Below are 20 crystals of space group R3. For each one, the table gives transverse speed of sound, minimum optical phonon frequency and refractive index. The values come from PBEsol calculations in the unnamed plane-wave code.

```
crystal    transverse speed of sound (km/s)  min. optical phonon at Γ (cm⁻¹)  long-wavelength refractive index
Lu2MgHfO6                             2.890                           116.99                             2.054
Zn6Se5S                               2.363                            53.75                             2.656
TiZn2PbO6                             2.928                            96.16                             2.596
MgSc2HfO6                             3.781                           172.50                             2.105
SiBPN4                                5.868                           190.09                             1.950
LiTa2AgO6                             2.849                            65.36                             2.424
ZrTiZn2O6                             3.602                           102.69                             2.384
Y3AlO6                                3.685                           159.73                             2.051
NaZr2BiO6                             3.134                           113.75                             2.296
MgHfAl2O6                             4.124                           195.83                             1.951
Si13Sn                                4.564                           108.08                             3.752
AlGa5N6                               4.379                           143.24                             2.373
Mg6Se5S                               2.193                            56.94                             2.161
YAl3O6                                4.796                           161.79                             1.940
TiZn2GeO6                             4.038                           101.87                             2.379
Mg2SiGeO6                             5.016                           240.03                             1.857
Sc2AlInO6                             4.069                           164.30                             2.119
HfZn2SnO6                             2.405                           112.06                             2.196
HfZn2SiO6                             3.824                            61.13                             2.134
Zn2GeSnO6                             2.691                           113.88                             2.163
```

Refractive index and minimum optical phonon frequency tend to move in opposite directions. Where the refractive index is higher, the minimum optical phonon frequency is usually lower. Si13Sn and Mg6Se5S are one exception. The refractive index of Si13Sn is higher (3.752 against 2.161). But its minimum optical phonon frequency is higher (108.08 cm⁻¹ against 56.94 cm⁻¹).

The highest minimum optical phonon frequency in the table belongs to Mg2SiGeO6. The lowest belongs to Zn6Se5S. Compare MgSc2HfO6 and HfZn2SiO6. The refractive index is almost equal (2.105, 2.134). The minimum optical phonon frequency is not (172.50 cm⁻¹, 61.13 cm⁻¹). 7 crystals here contain zinc. Their mean minimum optical phonon frequency is 91.65 cm⁻¹. For the others, it is 145.28 cm⁻¹.